Computed values of volume per atom, lattice parameter c and formation energy for crystals of space group P31m that contain tellurium

Calculations with PET-OMAD-S in UPET 0.3.1 were carried out for 10 crystals of space group P31m that contain tellurium, and the resulting volume per atom, lattice parameter c and formation energy are tabulated below.

```
crystal        volume per atom (Å³)  c (Å)  formation energy (eV/atom)
ZnCd5Te6                     33.127  7.451                      −0.380
Be5CdTe6                     23.820  6.695                      −0.331
CdHg5Te6                     34.554  7.558                      −0.173
Mg5CdTe6                     33.484  7.434                      −0.751
LiAl3Ag2Te6                  26.171  7.443                      −0.332
MgZn5Te3S3                   24.143  6.757                      −0.591
Hg3Pb3TeSe2S3                31.471  8.230                      −0.194
Cd5HgTe6                     34.320  7.537                      −0.336
Zn5CdTe6                     28.983  7.137                      −0.394
Li2Al3AgTe6                  26.103  7.442                      −0.460
```

The largest lattice parameter c in the table is found for Hg3Pb3TeSe2S3, at 8.230 Å, and the smallest lattice parameter c for Be5CdTe6, at 6.695 Å. The volume per atom and the lattice parameter c are seen to rise together in most cases, so that crystals with a larger volume per atom tend to show a larger lattice parameter c. Exceptions do occur. For Mg5CdTe6, a volume per atom of 33.484 Å³ is found together with a lattice parameter c of 7.434 Å, and for LiAl3Ag2Te6, a volume per atom of 26.171 Å³ together with a lattice parameter c of 7.443 Å. Thus Mg5CdTe6 has the larger volume per atom, but its lattice parameter c is smaller. The 3 crystals that contain mercury have a mean lattice parameter c of 7.775 Å, whereas the mean for the others is 7.194 Å.